# Crystals of space group P-62m: elastic constant C12, elastic constant C44, volume per atom and elastic constant C33

Here we compare 8 crystals of space group P-62m by their elastic constant C12, elastic constant C44, volume per atom and elastic constant C33. All values come from calculations with SevenNet-l3i5 in SevenNet 0.13.0.

| crystal | C12 (GPa) | C44 (GPa) | volume per atom (Å³) | C33 (GPa) |
|---|---|---|---|---|
| ZrFeP | 170.5 | 106 | 14.217 | 310.59 |
| ZrNiP | 162.3 | 75 | 14.467 | 256.04 |
| ZrHfFe2Si2 | 142.3 | 85 | 14.727 | 203.25 |
| Zr3CuPd3Si2 | 113.1 | 59 | 16.790 | 195.90 |
| Ti4P2C | 105.0 | 107 | 13.693 | 250.42 |
| La3TiO6 | 71.2 | 9 | 20.538 | 165.22 |
| Mg4AsCl5 | 39.1 | 17 | 25.617 | 85.57 |
| Mg4AsI5 | 25.3 | 14 | 35.903 | 56.27 |

When we move to crystals whose elastic constant C12 is higher, the elastic constant C33 mostly becomes higher too. ZrHfFe2Si2 runs against this tendency: its elastic constant C12 is higher than that of Ti4P2C (142.3 GPa against 105.0 GPa), yet its elastic constant C33 is lower (203.25 GPa against 250.42 GPa). The elastic constant C12 ranges from 25.3 GPa for Mg4AsI5 to 170.5 GPa for ZrFeP. The 4 crystals that contain zirconium have a mean elastic constant C12 of 147.1 GPa, the others a mean of 60.1 GPa.